The values in this table are calculated formation energy and density for 15 crystals that contain molybdenum, obtained with PET-OMat-S as implemented in UPET 0.3.1. The mean atomic mass is taken from the formula rather than from the calculations.

| crystal | structure | formation energy (eV/atom) | density (g/cm³) | mean atomic mass (u) |
|---|---|---|---|---|
| W3Mo4 | R-3m | 0.39 | 13.51 | 133.6 |
| NbWMo2 | C2/m | -0.06 | 11.84 | 117.2 |
| TaNbMo3 | R3m | -0.13 | 11.18 | 112.3 |
| RuMo3 | P2_1/m | 0.22 | 10.45 | 97.2 |
| Co2Mo | cubic Laves | 0.03 | 9.88 | 71.3 |
| NbMo | P2/m | -0.05 | 9.25 | 94.4 |
| RuMoP | P-62m | -0.49 | 9.20 | 76.0 |
| NbMo3N4 | P2/m | -0.60 | 8.81 | 54.6 |
| NbMoN2 | P4/mmm | -0.51 | 8.48 | 54.2 |
| Nb2V3Mo3 | Pmm2 | -0.04 | 8.38 | 78.3 |
| ZrTaMo2Si4 | Pmm2 | -0.23 | 7.52 | 72.1 |
| ZrMoC | I4_1md | -0.31 | 7.42 | 66.4 |
| V2MoN3 | Immm | -0.75 | 7.17 | 40.0 |
| MoAsP | Cmc2_1 | -0.38 | 7.03 | 67.3 |
| ZrMoP2 | Imm2 | -0.92 | 6.30 | 62.3 |

- At 13.51 g/cm³, the density of W3Mo4 is the highest in the table. The lowest is that of ZrMoP2, at 6.30 g/cm³.
- Where the mean atomic mass is higher, the density is mostly higher too.
- MoAsP departs from this pattern relative to NbMoN2. Its mean atomic mass is higher, 67.3 u against 54.2 u, while its density is lower, 7.03 g/cm³ against 8.48 g/cm³.
- The volume per atom of MoAsP is 15.894 Å³, against 10.614 Å³ for NbMoN2. This explains why MoAsP is the less dense crystal despite its heavier atoms, since density is mean atomic mass over volume per atom.
- The mean density is 7.08 g/cm³ for the 3 crystals that contain zirconium and 9.60 g/cm³ for the others.